Below are 10 point defects in crystals that contain arsenic with their maximum gap near the Fermi level and defect formation energy. Every value comes from a PBE calculation in GPAW 26.7.0.

```
crystal   crystal structure                                                                       defect  max. gap near the Fermi level (eV)  defect formation energy (eV)
In4AsP3               P-43m                                                  P vacancy, cell of 31 atoms                                 0.2                         2.519
AlBSbAs                 R3m                                           B-on-Al antisite, cell of 28 atoms                                 0.9                         1.328
AlInAsP                Pmm2                                          As-on-In antisite, cell of 32 atoms                                 0.4                         1.665
CuAsH2O4             Pna2_1                                    O vacancy (site 1 of 4), cell of 31 atoms                                 0.9                         1.077
BAs                   I-4m2  B-on-As antisite, −0.8% biaxial strain in the (001) plane, cell of 32 atoms                                 1.1                         2.321
Al2SbAs                 R3m                  Sb-on-Al antisite (next to 3 As and 1 Sb), cell of 28 atoms                                 0.7                         1.663
ZnGeAsN                P3m1                                                  N vacancy, cell of 35 atoms                                 0.3                        −0.017
Al7As3P4                R3m                                   As vacancy (site 3 of 3), cell of 41 atoms                                 0.6                         3.716
AlAs               wurtzite                                            Cu interstitial, cell of 37 atoms                                 0.4                         1.773
LiBeAs               P4/nmm                                                 Li vacancy, cell of 47 atoms                                 1.1                         1.377
```

The 3 crystals that contain phosphorus have a mean maximum gap near the Fermi level of 0.4 eV, the others one of 0.8 eV. In this table, the maximum gap near the Fermi level and the defect formation energy show no clear relation. Defect energies here are for neutral defects, with atoms exchanged against the pure elements.